The table below lists the electron affinity and minimum direct gap of 10 films with (010) faces, calculated with PBE in Quantum ESPRESSO. Structural relaxation preceded the calculations and was done with PBEsol.

```
crystal         crystal structure                               film  electron affinity (eV)  minimum direct gap (eV)
ZrHfO4(010)                P2_1/m                              7.2 Å                    2.20                    3.645
ZrHfS4(010)                P2_1/c                             12.5 Å                    5.44                    0.995
Sb4Te3Se3(010)               C2/m                              8.3 Å                    4.08                    0.762
Al2InP3(010)                 Imm2                              5.9 Å                    5.15                    0.734
Si3GeH(010)                     –   13 Å, H-capped, H at the surface                    3.84                    0.690
MgCd3O4(010)                 Amm2                             13.0 Å                    4.92                    0.557
Si3GeBr(010)                    –  13 Å, H-capped, Br at the surface                    4.77                    0.541
RuAs2(010)                   Pnnm                             12.3 Å                    4.71                    0.384
Cd2BiAs(010)                    –             8 Å, Bi at the surface                    3.76                    0.383
CdHg2Te3(010)                Imm2                             20.7 Å                    4.60                    0.354
```

Among these crystals, the largest electron affinity belongs to ZrHfS4(010), at 5.44 eV, and the smallest to ZrHfO4(010), at 2.20 eV. In this set of crystals, the electron affinity does not follow the minimum direct gap in any clear way.